### Electron affinity and minimum direct gap across films that contain tellurium

The table holds calculated electron affinity and minimum direct gap for 14 films that contain tellurium. All runs used PBE in VASP.

```
crystal             crystal structure                    film  electron affinity (eV)  minimum direct gap (eV)
CuTe2Br(010)                   P2_1/c                  12.0 Å                     5.2                      0.2
GaAuTe2(11-20)                    R3m                   9.1 Å                     4.3                      0.8
HgTe(10-10)                    P3_221                  13.7 Å                     4.1                      0.7
Si5Te2O8(001)                       –  9 Å, Te at the surface                     4.1                      1.6
CdPbTe2(10-10)                   R-3m                   5.2 Å                     4.0                      0.7
BiSb3Te4S2(010)                    Cm                   8.3 Å                     3.9                      1.3
BeCdTeSe(11-20)                  P3m1                  12.5 Å                     3.9                      1.6
MgCdTe2(11-20)                    R3m                  11.6 Å                     3.8                      1.7
InAuTeSe(11-20)                   R3m                   4.5 Å                     3.8                      1.9
Sn4PbTe4Se(110)                  I4mm                   6.4 Å                     3.6                      0.6
Rb2TeCl6(111)                   Fm-3m                  18.3 Å                     3.5                      2.8
Zn3Cd2Te2S3(11-20)                R3m                   4.2 Å                     3.4                      2.3
Mg4Te3Se(11-20)                  P3m1                   9.0 Å                     3.3                      2.6
MgZnCdTe3(11-20)                 P3m1                   4.5 Å                     3.3                      2.3
```

I find the largest minimum direct gap for Rb2TeCl6(111) (2.8 eV) and the smallest for CuTe2Br(010) (0.2 eV). On the whole, a larger minimum direct gap mostly comes with a smaller electron affinity here. Si5Te2O8(001) and Sn4PbTe4Se(110) do not fit the tendency. With 1.6 eV against 0.6 eV, Si5Te2O8(001) has the larger minimum direct gap, while its electron affinity of 4.1 eV is larger than the 3.6 eV of Sn4PbTe4Se(110). Averaged over the 3 crystals that contain magnesium, the minimum direct gap is 2.2 eV, against 1.3 eV for the rest.